**Comparing mean nearest-neighbour distance, Young's modulus and density across crystals that contain hafnium**

All values in the table are calculated results: the mean nearest-neighbour distance, Young's modulus and density of 12 crystals that contain hafnium, obtained with PET-MAD-S 1.6 in UPET.

```
crystal        structure  mean nearest-neighbour distance (Å)  Young's modulus (GPa)  density (g/cm³)
Zr4Hf2CN5           C2/m                                 2.28                 348.31              9.2
HfTiVN3            P-3m1                                 2.13                 358.20              8.9
Cs2HfS3           P2_1/m                                 2.78                  29.18              5.1
ZrHfSiGeO8           P-1                                 1.86                 335.22              6.5
Hf5GeN8             R-3m                                 2.08                 246.72             10.1
HfW3N4              C2/m                                 2.18                 475.22             15.6
HfTiW2O8            Cmmm                                 1.99                 264.86              8.8
HfMo5N6            P-6m2                                 2.17                 359.07             10.0
HfTi2TaSi4Ge4       C222                                 2.59                 226.43              7.7
ZrHfTiN3          P2_1/m                                 2.21                 344.55              8.9
Hf3P4               C2/m                                 2.57                 159.05              7.8
Zr3HfSi4              Pm                                 2.58                 220.00              6.7
```

In general, the Young's modulus and the density go up together, although not in every case. One case that goes against this is HfTiVN3 compared with Hf5GeN8. With a Young's modulus of 358.20 GPa against 246.72 GPa, HfTiVN3 has the higher Young's modulus, but its density of 8.9 g/cm³ is lower than the 10.1 g/cm³ of Hf5GeN8. ZrHfSiGeO8 and Hf3P4 also break the pattern: ZrHfSiGeO8 has the higher Young's modulus (335.22 GPa against 159.05 GPa), yet its density of 6.5 g/cm³ is lower than the 7.8 g/cm³ of Hf3P4. We split the table into the 6 crystals that contain nitrogen and the others. The mean Young's modulus is 355.35 GPa for the first group and 205.79 GPa for the second.